# Minimum optical phonon frequency, elastic constant C12 and elastic constant C13 for crystals of three elements

Calculated values (PBEsol+D3, SIESTA) of the minimum optical phonon frequency, elastic constant C12 and elastic constant C13 are listed for 10 crystals of three elements.

```
crystal   structure  min. optical phonon at Γ (cm⁻¹)  C12 (GPa)  C13 (GPa)
CuSbN2        I-42d                            63.53        123        124
Mg3Te2S       I-4m2                            45.76         35         43
BiSbSe3         R3m                            54.27         28         37
Zn2TeSe        P3m1                            39.72         46         36
Al2SbAs        P3m1                            52.95         44         33
NaAgBr2        R-3m                            69.70         26         30
In2SeS       P6_3mc                            23.47         27         20
In2TeSe         R3m                            36.74         22         20
In2TeSe      P6_3mc                            20.44         21         19
GaIn3Te4       P3m1                            17.48         20         12
```

The elastic constant C12 tends to be higher where the elastic constant C13 is higher. Mg3Te2S and Zn2TeSe go against this. Mg3Te2S has the higher elastic constant C13 (43 GPa against 36 GPa), yet its elastic constant C12 is lower: 35 GPa against 46 GPa.